Iridium-doped crystals compared by change in volume per atom, gap between filled and empty levels and distance to the site's neighbours

For 10 iridium-doped crystals, the change in volume per atom, gap between filled and empty levels and distance to the site's neighbours were calculated with r2SCAN in the unnamed plane-wave code, and the results are collected below.

```
crystal  crystal structure                      defect  change in volume (%)  gap between filled and empty levels (eV)  mean distance to neighbours (Å)
ZnS                 P6_3mc  Ir-doped, cell of 48 atoms                 0.154                                       0.7                             2.36
SrTiO3    cubic perovskite  Ir-doped, cell of 40 atoms                 0.294                                       0.0                             1.98
GaSb           zinc blende  Ir-doped, cell of 32 atoms                -0.378                                       0.0                             2.54
AlP            zinc blende  Ir-doped, cell of 54 atoms                -0.410                                       0.0                             2.30
Ta2O5                 C2/c  Ir-doped, cell of 28 atoms                -0.776                                       0.5                             1.97
AlAs           zinc blende  Ir-doped, cell of 54 atoms                -0.215                                       0.0                             2.40
Si                    Cmcm  Ir-doped, cell of 60 atoms                -0.205                                       0.2                             2.32
Al2O3                 R-3c  Ir-doped, cell of 40 atoms                 2.066                                       3.8                             2.04
HfO2              P4_2/nmc  Ir-doped, cell of 24 atoms                 1.211                                       1.0                             2.00
AlN               wurtzite  Ir-doped, cell of 48 atoms                 1.052                                       1.2                             2.08
```

The largest change in volume per atom belongs to Ir-doped Al2O3 (2.066 %) and the smallest to Ir-doped Ta2O5 (-0.776 %). On the whole, the change in volume per atom is larger where the gap between filled and empty levels is larger, although the rule is not strict. Ir-doped Ta2O5 and Ir-doped SrTiO3 provide a counterexample. The gap between filled and empty levels of Ir-doped Ta2O5 is larger (0.5 eV against 0.0 eV), but the change in volume per atom of Ir-doped Ta2O5 is smaller (-0.776 % against 0.294 %).